For 9 crystals that contain sodium, we calculated the transverse speed of sound, entropy at 298 K and elastic constant C44 with PET-OMAD-S, using UPET 0.3.1. The results are given below.

```
crystal,transverse speed of sound (km/s),entropy at 298 K (J/(K·mol of atoms)),C44 (GPa)
Na2Te (antifluorite),1.8,42.6,9.97
Cs2NaYF6 (Fm-3m),2.1,35.9,19.25
NaInSe2 (R-3m),2.1,40.3,22.67
NaFeAs (P4/nmm),2.5,29.5,25.46
NaSbO3 (R-3),2.7,20.1,19.58
NaSnN (P6_3mc),2.9,26.4,22.20
NaNbS2 (P6_3/mmc),3.3,25.0,42.76
NaCoO2 (R-3m),4.1,15.4,73.76
NaPN2 (I-42d),5.3,14.4,116.42
```

Where the elastic constant C44 is higher, the transverse speed of sound is usually higher too. Compared with NaSbO3, NaInSe2 has a higher elastic constant C44 (22.67 GPa against 19.58 GPa) but a lower transverse speed of sound (2.1 km/s against 2.7 km/s), contrary to the trend. The highest elastic constant C44 in the set belongs to NaPN2, at 116.42 GPa, while Na2Te has the lowest elastic constant C44, at 9.97 GPa.